The minimum direct gaps given here for 6 crystals of space group I-42d come from LDA calculations in VASP 6.6.1. Before these calculations, each structure was relaxed with PBEsol. Unlike the other columns, the mean atomic mass comes from the formula alone.

| crystal | minimum direct gap (eV) | mean atomic mass (u) |
|---|---|---|
| KInSe2 | 1.21 | 77.97 |
| GeSe2 | 1.49 | 76.86 |
| LiInSe2 | 1.51 | 69.93 |
| CdCN2 | 2.77 | 38.11 |
| SiS2 | 2.96 | 30.74 |
| NaPN2 | 4.77 | 20.49 |

The order by minimum direct gap is the exact reverse of the order by mean atomic mass.